The following table contains the density and volume per atom of 16 crystals that contain germanium. None of the values are measured. They were obtained from calculations with PBE in VASP. The mean atomic mass is derived from the composition given by the formula, not from any calculation.

| crystal | mean atomic mass (u) | density (g/cm³) | volume per atom (Å³) |
|---|---|---|---|
| WGe (R-3m) | 128 | 13.47 | 15.81 |
| Re2GeSe3 (P4mm) | 114 | 9.56 | 19.74 |
| PdGe2 (P6/mmm) | 84 | 7.62 | 18.28 |
| SrPd2Ge2 (I4/mmm) | 89 | 7.23 | 20.47 |
| ZrNbGe2 (R-3m) | 82 | 7.08 | 19.30 |
| Mo2Ge (P4/mmm) | 88 | 7.00 | 20.91 |
| Ge2Sn (R-3m) | 88 | 6.54 | 22.34 |
| Ge5F (P6/mmm) | 64 | 6.10 | 17.33 |
| PdRuGe3 (P4/mmm) | 85 | 6.02 | 23.48 |
| ZrNbGe2 (P6mm) | 82 | 5.69 | 24.03 |
| CdGeAs2 (I-42d) | 84 | 5.28 | 26.34 |
| Na4WGe3 (Pm-3m) | 62 | 4.11 | 24.92 |
| GeS (Pnma) | 52 | 3.97 | 21.89 |
| Ca2Ge3 (P-3m1) | 60 | 3.85 | 25.69 |
| Ca3Ge (Cu3Au type) | 48 | 2.76 | 28.97 |
| Si7Ge (R-3m) | 34 | 2.69 | 20.77 |

The volume per atom ranges from 15.81 Å³ for WGe to 28.97 Å³ for Ca3Ge. As a rule, though not without exceptions, the crystals whose volume per atom is larger are those whose density is lower. A case that does not fit is that of ZrNbGe2 (P6mm) and Si7Ge. The volume per atom is 24.03 Å³ for ZrNbGe2 (P6mm) and 20.77 Å³ for Si7Ge, and the density is 5.69 g/cm³ and 2.69 g/cm³, so the crystal with the larger volume per atom here has the higher density. Despite its larger volume per atom, ZrNbGe2 (P6mm) has the higher density. Its atoms have a mean mass of 82 u, while those of Si7Ge have a mean mass of 34 u, and this difference accounts for the result. Although SrPd2Ge2 and Si7Ge are almost equal in volume per atom, at 20.47 Å³ and 20.77 Å³, their density differs markedly: 7.23 g/cm³ against 2.69 g/cm³.